Data: maximum zone-centre phonon frequency without LO shift, volume per atom, shear modulus and bulk modulus of crystals that contain indium

The table lists maximum zone-centre phonon frequency without LO shift, volume per atom, shear modulus and bulk modulus for 9 crystals that contain indium, calculated with PBE+D3(BJ) in VASP 6.6.1.

```
crystal          max. phonon at Γ, no LO shift (cm⁻¹)  volume per atom (Å³)  shear modulus (GPa)  bulk modulus (GPa)
NbInP2Br2 (Pm)                                    398                24.727                 11.1               25.44
GaIn3S4 (Pm)                                      325                24.887                 18.0               30.71
GaInS2 (P-3m1)                                    323                23.816                 18.4               31.63
In4SeS3 (P1)                                      286                23.893                 19.7               35.49
GaIn3Se4 (Pm)                                     254                28.000                 16.0               27.99
GaIn3Te4 (Pm)                                     234                33.744                 14.6               24.52
InTe (P6_3/mmc)                                   202                35.423                 12.8               22.94
LaInTe3 (P3m1)                                    181                37.054                 10.9               31.36
InBiTeSe2 (R3m)                                   175                28.348                 14.5               37.16
```

As a tendency, volume per atom is smaller in crystals whose maximum zone-centre phonon frequency without LO shift is higher. One exception: NbInP2Br2, with maximum zone-centre phonon frequency without LO shift 398 cm⁻¹, has a volume per atom of 24.727 Å³, while GaInS2, with maximum zone-centre phonon frequency without LO shift 323 cm⁻¹, has 23.816 Å³. So NbInP2Br2 has the higher maximum zone-centre phonon frequency without LO shift but its volume per atom is larger. The series GaIn3S4 325 cm⁻¹, GaIn3Se4 254 cm⁻¹, GaIn3Te4 234 cm⁻¹ replaces one element by the next below it in its group. The maximum zone-centre phonon frequency without LO shift falls at each step. The highest maximum zone-centre phonon frequency without LO shift belongs to NbInP2Br2, at 398 cm⁻¹. The lowest belongs to InBiTeSe2, at 175 cm⁻¹. Crystals that contain tellurium (4 of them) average 198 cm⁻¹ in maximum zone-centre phonon frequency without LO shift. The remaining crystals average 317 cm⁻¹.